Calculations with revTPSS in VASP give the mean nearest-neighbour distance and density of the 10 crystals that contain tin listed here. The mean atomic mass in the table is not a result of the calculations but follows directly from the chemical formula.

| crystal | mean atomic mass (u) | mean nearest-neighbour distance (Å) | density (g/cm³) |
|---|---|---|---|
| SnSiO4 (Cmmm) | 35.1 | 1.8442 | 5.8 |
| LiAlSn (half-Heusler) | 50.9 | 2.7765 | 3.8 |
| GeSn3C2 (P6_3mc) | 75.5 | 2.2762 | 6.3 |
| Cu5AuSn2 (Amm2) | 94.0 | 2.6323 | 10.7 |
| CdSnAs2 (I-42d) | 95.2 | 2.6372 | 5.6 |
| Sn3Te2Se (P-3m1) | 115.1 | 3.0816 | 6.4 |
| SnPbSe2 (P4/mmm) | 121.0 | 3.0411 | 7.1 |
| NaSnBi2 (P4/mmm) | 139.9 | 3.4001 | 8.2 |
| SnPb4Te4Se (R3m) | 153.7 | 3.1735 | 7.8 |
| Au5Sn (R32) | 183.9 | 2.9028 | 17.1 |

- There is a tendency for a larger mean nearest-neighbour distance to go with a higher mean atomic mass.
- The trend does not hold everywhere. Compared with Cu5AuSn2, LiAlSn has a larger mean nearest-neighbour distance (2.7765 Å against 2.6323 Å), but its mean atomic mass is lower (50.9 u against 94.0 u).
- Of the crystals in the table, NaSnBi2 has the largest mean nearest-neighbour distance at 3.4001 Å, and SnSiO4 has the smallest, at 1.8442 Å.